### The density of states near the Fermi level, surface energy and mean nearest-neighbour distance of films that contain carbon from calculation

Below are the density of states near the Fermi level, surface energy and mean nearest-neighbour distance of 7 films that contain carbon, all calculated with PBE using VASP.

| crystal | crystal structure | film | DOS within 0.2 eV of the Fermi level (states/eV per atom) | surface energy (J/m²) | mean nearest-neighbour distance (Å) |
|---|---|---|---|---|---|
| Nb2CN(11-20) | P3m1 | 9.9 Å | 0.563 | 1.406 | 2.0226 |
| HfNbC2(110) | P4/mmm | 4.6 Å | 0.328 | 1.699 | 2.1972 |
| HfC(001) | rock salt | 14.0 Å | 0.147 | 1.727 | 2.2770 |
| VWCN(11-20) | R3m | 9.1 Å | 0.614 | 2.107 | 1.9881 |
| WC(10-10) | NiAs type | 7.6 Å | 0.332 | 2.491 | 2.1523 |
| Ti6CN5(100) | C2/m | 9.0 Å | 0.423 | 2.555 | 2.0592 |
| Zr3NbC4(11-20) | R-3m | 8.2 Å | 0.314 | 3.082 | 2.2115 |

In this set, Zr3NbC4(11-20) has the highest surface energy and Nb2CN(11-20) the lowest surface energy, with values of 3.082 J/m² and 1.406 J/m². The density of states near the Fermi level does not follow the surface energy in any clear way here.